The density and mean nearest-neighbour distance of crystals that contain tellurium, as calculated

Below, the density and mean nearest-neighbour distance are listed for 18 crystals that contain tellurium. These values were obtained from calculations with MACE-MPA-0 in MACE 0.3.16. No calculation was needed for the mean atomic mass, since it follows from the formula.

| crystal | structure | mean atomic mass (u) | density (g/cm³) | mean nearest-neighbour distance (Å) |
|---|---|---|---|---|
| Bi4TeSO4 | P4/mmm | 106.0 | 9.118 | 2.5340 |
| GaInAg2TeSe3 | P1 | 95.6 | 5.500 | 2.5690 |
| Li2Nb2Te3O3 | R3 | 63.0 | 5.417 | 2.2923 |
| Mn2PbTe2Se | Imm2 | 108.5 | 5.247 | 2.7255 |
| Zn2NiTe3 | Imm2 | 95.4 | 5.722 | 2.5682 |
| Pb3Te2Se | P-3m1 | 159.3 | 7.862 | 3.2073 |
| GaInTe3 | P6_3/mmc | 113.5 | 5.759 | 2.8528 |
| Mg2Zn2CdTe5 | Imm2 | 93.0 | 4.677 | 2.7607 |
| CdPb2TeSe2 | Imm2 | 135.4 | 7.537 | 2.9605 |
| AlCuTe2 | R3m | 86.4 | 5.087 | 2.5958 |
| PbTe | NiAs type | 167.4 | 7.768 | 3.2971 |
| LiInTeSe | P3m1 | 82.1 | 5.521 | 2.8396 |
| GaInTeS | Pm | 86.1 | 4.613 | 2.5365 |
| BaTiTe3 | P6_3/mmc | 113.6 | 5.924 | 2.9842 |
| In2Te2S | Cm | 103.4 | 5.043 | 2.6614 |
| ZnTe | NiAs type | 96.5 | 6.628 | 2.8915 |
| Mn2InAgTe4 | I-42m | 105.4 | 5.187 | 2.7766 |
| Zr6FeTe2 | P-62m | 95.4 | 7.485 | 2.8168 |

A tendency can be seen for the mean nearest-neighbour distance to be larger where the mean atomic mass is higher. An exception is seen with Bi4TeSO4 and LiInTeSe: Bi4TeSO4 has the higher mean atomic mass (106.0 u against 82.1 u), yet its mean nearest-neighbour distance (2.5340 Å) is smaller than that of LiInTeSe (2.8396 Å).